VASP 6.6.1 was used with PBEsol to calculate surface energy and work function. The calculations cover 10 films with (010) faces. The table below gives the results.

| crystal | crystal structure | film | surface energy (J/m²) | work function (eV) |
|---|---|---|---|---|
| InSn(010) | C2/m | 8.5 Å | 0.52 | 4.0 |
| LiTi2O4(010) | Imm2 | 10.0 Å | 0.75 | 3.1 |
| CdCuGe(010) | Ima2 | 6.3 Å | 0.85 | 4.3 |
| NiAsP(010) | Pca2_1 | 5.6 Å | 0.90 | 4.6 |
| TaNb2WO8(010) | Cmm2 | 10.5 Å | 1.31 | 4.2 |
| Na2GaCoO4(010) | C2/m | 4.4 Å | 1.49 | 3.4 |
| TiMo2(010) | P2_1/m | 11.0 Å | 2.70 | 4.6 |
| Co5Ir(010) | Cmmm | 10.5 Å | 3.03 | 4.7 |
| NbIrSi(010) | Pnma | 7.6 Å | 3.14 | 4.8 |
| W2Mo(010) | Fmmm | 8.9 Å | 3.41 | 4.9 |

The highest surface energy in the table is that of W2Mo(010), 3.41 J/m². The lowest is that of InSn(010), 0.52 J/m². As a rule, the work function is larger in crystals whose surface energy is higher. Na2GaCoO4(010) and CdCuGe(010) are an example of an exception. Although the surface energy of Na2GaCoO4(010) is higher, at 1.49 J/m² against 0.85 J/m², its work function is smaller, at 3.4 eV against 4.3 eV.